We report the elastic constant C44 and maximum zone-centre phonon frequency without LO shift of 15 crystals of space group P4/mmm that contain rhodium. The values were obtained from PET-OMat-S calculations in UPET.

| crystal | C44 (GPa) | max. phonon at Γ, no LO shift (cm⁻¹) |
|---|---|---|
| CuAg2Rh | 63.9 | 199.63 |
| Al5RhWMo | 69.7 | 352.70 |
| Mn2PdRh | 85.4 | 254.57 |
| Al4CuRh | 43.2 | 377.55 |
| TaAl2Rh | 92.0 | 344.09 |
| Fe2NiRh | 93.4 | 241.73 |
| Al6PtRh4Ir | 103.2 | 405.79 |
| Al4CoNiRh2 | 115.0 | 416.16 |
| Co2NiRh | 139.1 | 237.75 |
| Co2RhW | 178.6 | 237.38 |
| TaCo2Rh | 178.7 | 245.84 |
| In2CuRh | 45.9 | 159.81 |
| Al4Ni3Rh | 115.0 | 386.43 |
| Al3Rh2Ru | 107.7 | 371.86 |
| Rh6SiGe | 112.9 | 250.63 |

We find no clear link between the maximum zone-centre phonon frequency without LO shift and the elastic constant C44 in this set. The 7 crystals that contain aluminium have a mean maximum zone-centre phonon frequency without LO shift of 379.23 cm⁻¹, compared with 228.42 cm⁻¹ for the others. Across the table, the maximum zone-centre phonon frequency without LO shift spans from 159.81 cm⁻¹ for In2CuRh up to 416.16 cm⁻¹ for Al4CoNiRh2. With maximum zone-centre phonon frequency without LO shift values of 245.84 cm⁻¹ and 250.63 cm⁻¹, TaCo2Rh and Rh6SiGe are close in maximum zone-centre phonon frequency without LO shift. Their elastic constant C44 values, 178.7 GPa and 112.9 GPa, are clearly apart.